GPAW was used to calculate the band gaps of 15 crystals that contain gallium with r2SCAN, and the results were entered in the table. Before these calculations, all structures had been relaxed using PBE. The mean atomic mass came from the formula alone and needed no calculation.

```
crystal            mean atomic mass (u)  band gap (eV)
ScAl2GaN4 (P4mm)                  28.08            1.2
Al5Ga3N8 (P-4)                    28.51            3.6
AlGa2B3P6 (Cm)                    32.06            0.8
Ga2Ge2O7 (C2/c)                   36.06            3.1
Sc2GaInO6 (P-3m1)                 37.04            2.5
Al3Ga3In2N8 (Pm)                  39.49            1.4
YGaN2 (P3m1)                      46.66            1.2
GaP (wurtzite)                    50.35            1.7
AlGaBAs3 (C222_1)                 55.38            1.4
TiGa8 (I4/mmm)                    67.29            0.0
AlGa5As6 (P3m1)                   68.76            0.8
LiHfGa (P-6m2)                    85.05            0.0
Ga2TeSe (Fmmm)                    86.50            0.2
Ga2AgAu (Heusler)                111.07            0.0
MnGaPtOs (F-43m)                 127.49            0.0
```

The crystals with the larger band gap generally had the lower mean atomic mass. An exception was GaP: its band gap of 1.7 eV was larger than the 0.8 eV of AlGa2B3P6, yet its mean atomic mass, 50.35 u, was higher than that of AlGa2B3P6, 32.06 u. Another exception was found for Sc2GaInO6 and ScAl2GaN4. Although Sc2GaInO6 had the larger band gap, at 2.5 eV compared with 1.2 eV for ScAl2GaN4, its mean atomic mass (37.04 u) was higher than that of ScAl2GaN4 (28.08 u).